The entries in the table are the maximum atomic spin moment, density of states near the Fermi level, degree of spin polarisation near the Fermi level and Fermi velocity of 9 crystals of three elements, computed with LDA in GPAW. These calculations start from structures relaxed with PBEsol, not with the method used for the properties themselves.

| crystal | structure | max. spin moment of an atom (μB) | DOS within 0.2 eV of the Fermi level (states/eV per atom) | degree of spin polarisation (%) | mean Fermi velocity (×10⁵ m/s) |
|---|---|---|---|---|---|
| CoNiRu2 | P3m1 | 1.283 | 1.24 | 15 | 3.0 |
| FeCoPd | I4mm | 2.663 | 0.98 | 58 | 2.9 |
| Fe2PdPt | P3m1 | 2.723 | 1.09 | 63 | 2.9 |
| FeOs2Sn | Heusler | 2.692 | 1.14 | 8 | 2.7 |
| FePdPt2 | P4/mmm | 3.039 | 1.23 | 44 | 2.7 |
| NiPtRh2 | P3m1 | 0.423 | 1.95 | 5 | 2.6 |
| FeNi2Pt | Pmmm | 2.685 | 1.13 | 48 | 2.5 |
| Co2PtRh | P2/m | 1.851 | 1.53 | 55 | 2.2 |
| NaVS2 | R3m | 1.694 | 1.10 | 87 | 0.9 |

For these crystals, the degree of spin polarisation near the Fermi level and the Fermi velocity appear to be unrelated. The highest Fermi velocity in the table belongs to CoNiRu2 (3.0 ×10⁵ m/s), the lowest to NaVS2 (0.9 ×10⁵ m/s). The mean Fermi velocity is 2.7 ×10⁵ m/s for the 5 crystals that contain iron and 2.2 ×10⁵ m/s for all other crystals in the table.